### Calculated band gaps for crystals of three elements

I ran PBEsol0 calculations in PySCF for 14 crystals of three elements, and the table collects the resulting band gaps. All structures used here come from an earlier relaxation with PBE+D3(BJ). Unlike the other columns, the mean atomic mass does not depend on the calculations. It is given by the formula.

| crystal | structure | mean atomic mass (u) | band gap (eV) |
|---|---|---|---|
| BiSbBr6 | C2 | 101.27 | 3.65 |
| AuBiCl4 | C2/m | 91.29 | 2.41 |
| In4Se3S | P3m1 | 91.03 | 1.70 |
| CuBiCl4 | C2/m | 69.05 | 2.20 |
| Cu2ICl | P4mm | 72.36 | 2.49 |
| WMoS4 | P-6m2 | 68.01 | 2.01 |
| Al2TeSe | R3m | 65.13 | 2.10 |
| Cd2AsBr | P3m1 | 94.91 | 0.61 |
| AlBN2 | P-6m2 | 16.45 | 4.22 |
| CdHgI4 | C2/m | 136.77 | 2.41 |
| Cd2AsI | P3m1 | 106.66 | 0.98 |
| MoTeSe | P6_3mc | 100.84 | 1.65 |
| TiAsCl | P3m1 | 52.75 | 1.83 |
| Ag2ICl | P4mm | 94.52 | 2.65 |

The largest band gap in the table belongs to AlBN2 (4.22 eV), and the smallest to Cd2AsBr (0.61 eV). Comparing the band gap with the mean atomic mass across the table, no obvious trend shows up. The mean band gap is 1.14 eV for the 3 crystals that contain arsenic and 2.50 eV for all the others.